This brief covers 17 crystals that contain magnesium. Their band gap and effective electron mass were calculated with r2SCAN, run in VASP 6.6.1. The geometries used were relaxed with PBEsol in advance. Mean atomic masses are given for reference and follow from the formulae.

| crystal | mean atomic mass (u) | band gap (eV) | electron mass (mₑ) |
|---|---|---|---|
| MgTa2O6 (P4_2/mnm) | 54 | 3.4 | 1.661 |
| Mg4TeSe3 (P3m1) | 58 | 2.3 | 0.219 |
| MgPb2Se2S (Cmc2_1) | 105 | 1.3 | 0.198 |
| Mg3ZnTe4 (Cm) | 81 | 2.2 | 0.205 |
| MgGeO3 (C2/c) | 29 | 3.3 | 0.374 |
| Mg2GeSnO6 (Cm) | 34 | 0.9 | 0.304 |
| MgCd2Se3 (P3m1) | 81 | 1.6 | 0.137 |
| MgZn3Cd4Te8 (I-4m2) | 106 | 1.5 | 0.116 |
| Mg2TiO4 (Imma) | 23 | 3.2 | 1.542 |
| Mg4SnTe4Se (R3m) | 81 | 0.5 | 0.237 |
| Mg3HgO4 (Cm) | 42 | 1.0 | 0.330 |
| MgZnCd2Te4 (P-42m) | 103 | 1.8 | 0.130 |
| MgCd3HgS5 (R3m) | 72 | 1.1 | 0.149 |
| MgZn2Al2Si3N8 (Pm) | 25 | 2.6 | 0.359 |
| MgGeN2 (R3m) | 31 | 0.6 | 0.153 |
| NaLaMg4As4 (P2/m) | 56 | 1.2 | 0.424 |
| MgAl2S4 (spinel) | 30 | 3.0 | 0.386 |

Where the effective electron mass is larger, the mean atomic mass is mostly lower. MgTa2O6 and MgZn2Al2Si3N8 run against this: MgTa2O6 has the larger effective electron mass (1.661 mₑ against 0.359 mₑ), yet its mean atomic mass is higher, 54 u against 25 u.

Mg4SnTe4Se and MgGeN2 also run against the tendency. The effective electron mass of Mg4SnTe4Se is larger (0.237 mₑ versus 0.153 mₑ), but its mean atomic mass is higher than that of MgGeN2 (81 u versus 31 u). Splitting the table, the 5 crystals that contain oxygen give a mean effective electron mass of 0.842 mₑ, and the rest give 0.226 mₑ.